Calculated effective electron mass and band gap for crystals of space group P-4m2 that contain oxygen

Using SIESTA 5.4.2 at the PBE level, we computed the effective electron mass and band gap of 10 crystals of space group P-4m2 that contain oxygen. The table collects these results. The mean atomic mass in the table is not a result of the calculations. It follows from the formula alone.

| crystal | mean atomic mass (u) | electron mass (mₑ) | band gap (eV) |
|---|---|---|---|
| ZrHf3O8 | 63 | 1.07 | 4.245 |
| Zr3HfO8 | 48 | 0.85 | 4.030 |
| ZrHfSi4Sn2O16 | 36 | 0.42 | 2.360 |
| ZrHf2TiO8 | 52 | 1.30 | 2.310 |
| Hf3TiO8 | 59 | 1.28 | 2.277 |
| CaZnO2 | 34 | 0.32 | 1.915 |
| ZrHf2SiO8 | 50 | 0.41 | 1.666 |
| ZrHf2GeO8 | 54 | 0.35 | 0.985 |
| ZrGeO4 | 38 | 0.25 | 0.843 |
| HfGeO4 | 53 | 0.22 | 0.710 |

In most cases, the crystal with the larger effective electron mass also has the larger band gap. The tendency does not hold for ZrHf2TiO8 and ZrHf3O8. The effective electron mass of ZrHf2TiO8 is larger, 1.30 mₑ against 1.07 mₑ, but its band gap, 2.310 eV, is smaller than that of ZrHf3O8, 4.245 eV.

The band gap is largest for ZrHf3O8, at 4.245 eV, and smallest for HfGeO4, at 0.710 eV. Averaged over the 3 crystals that contain germanium, the band gap is 0.846 eV. For the remaining crystals the average is 2.686 eV. Whether all of these crystals can be made is not something these calculations can show, and some of them exist only on paper.